**Calculated effective electron mass and ionisation energy for single layers**

Listed here are 10 single layers, each with its effective electron mass and ionisation energy as calculated in VASP at the PBE+D3(BJ) level.

\begin{tabular}{lrr}
\hline
crystal & electron mass (mₑ) & ionisation energy (eV) \\
\hline
Sb2Te2Se & 0.11 & 4.878 \\
Sb6Te8S & 0.11 & 4.899 \\
BiSb3Te4Se2 & 0.10 & 5.008 \\
Cu2WS4 & 1.38 & 5.659 \\
In4Te2SeS & 0.21 & 5.695 \\
GeSn2Se6 & 0.31 & 5.816 \\
GeSn3Se8 & 0.36 & 5.843 \\
In3Se2S & 0.20 & 6.092 \\
Pd3P2S8 & 1.74 & 6.374 \\
Sn2SeS3 & 0.36 & 6.444 \\
\hline
\end{tabular}

Crystals with a larger effective electron mass mostly have a higher ionisation energy as well, although the trend is not strict. The tendency does not hold for Cu2WS4 and In3Se2S. Although the effective electron mass of Cu2WS4 is larger (1.38 mₑ against 0.20 mₑ), its ionisation energy is lower than that of In3Se2S (5.659 eV against 6.092 eV). For the 3 crystals that contain antimony, the ionisation energy averages 4.928 eV, whereas the other crystals come to 5.989 eV on average. The ionisation energy ranges from 4.878 eV for Sb2Te2Se up to 6.444 eV for Sn2SeS3.